The 13 crystals that contain germanium in this table are compared by density and volume per atom. The calculations used r2SCAN and were run in VASP 6.6.1. Do not count the mean atomic mass among the results. You can work it out from the formula.

```
crystal        structure  density (g/cm³)  mean atomic mass (u)  volume per atom (Å³)
Pt8Si5Ge3             Pm           12.755                 119.9                15.614
SiGeC               Ima2            4.575                  37.6                13.638
GeO                 Cmce            4.781                  44.3                15.393
HfSi2Ge4SnO16       C2/m            6.452                  37.5                 9.650
RuGe2             I4/mmm            9.037                  82.1                15.087
GeSnSb2Te2Se3         Cm            5.727                 103.0                29.865
VWSi2Ge2            P4mm            8.704                  72.7                13.870
Si5Ge2Sn              Pm            3.750                  50.5                22.386
Zr3SiGe2N8            Pm            4.614                  39.9                14.371
SiGe3               R-3m            4.613                  61.5                22.135
Ti2Co2SiGe           P-6            6.643                  52.4                13.094
TaGe2             P6_222           11.257                 108.7                16.040
Ge2BiSb3Te8         C222            6.382                 124.3                32.344
```

There is a trend here. As the mean atomic mass goes up, the volume per atom tends to go up too. Expect some exceptions. Here is a case that breaks the rule. RuGe2 has a mean atomic mass of 82.1 u, Si5Ge2Sn one of 50.5 u. So the mean atomic mass is higher for RuGe2. Its volume per atom is 15.087 Å³, though, and that is smaller than 22.386 Å³ for Si5Ge2Sn. Another exception is VWSi2Ge2 compared with GeO. The mean atomic mass of VWSi2Ge2 is higher (72.7 u vs. 44.3 u). Its volume per atom, however, is smaller (13.870 Å³ vs. 15.393 Å³).